Net spin moment per atom, density and mean nearest-neighbour distance of crystals of space group Pm: Calculated Values

For 6 crystals of space group Pm, the net spin moment per atom, density and mean nearest-neighbour distance were calculated with PBEsol using Quantum ESPRESSO 7.5, and the table gives the results. Of the quantities shown, the mean atomic mass is the one set by the formula alone.

| crystal | net moment per atom (μB) | mean atomic mass (u) | density (g/cm³) | mean nearest-neighbour distance (Å) |
|---|---|---|---|---|
| MnCo2Pd5 | 1.14 | 88 | 10.8 | 2.58 |
| MnFe3NiPt | 1.56 | 79 | 11.3 | 2.41 |
| MnFe5Co2NiPt | 1.99 | 71 | 10.2 | 2.43 |
| HfTiWMoO8 | 0.14 | 53 | 7.7 | 1.98 |
| Fe2NiPtB4 | 0.03 | 51 | 10.1 | 1.97 |
| Mn4S5O3 | 0.95 | 36 | 4.2 | 2.05 |

MnFe3NiPt has the highest density, 11.3 g/cm³, while Mn4S5O3 has the lowest, 4.2 g/cm³. Where the density is higher, the mean atomic mass is usually higher too.

The tendency fails for MnFe3NiPt and MnCo2Pd5. Although MnFe3NiPt has the higher density, 11.3 g/cm³ against 10.8 g/cm³, its mean atomic mass of 79 u is lower than the 88 u of MnCo2Pd5. MnCo2Pd5 is less dense than MnFe3NiPt although its atoms are heavier. The reason is volume: each atom of MnCo2Pd5 occupies 13.58 Å³, against 11.68 Å³ for MnFe3NiPt. Since density is mean atomic mass over volume per atom, the extra volume outweighs the extra mass. Of the crystals listed, 3 contain platinum. Their mean density is 10.5 g/cm³, while that of the others is 7.6 g/cm³.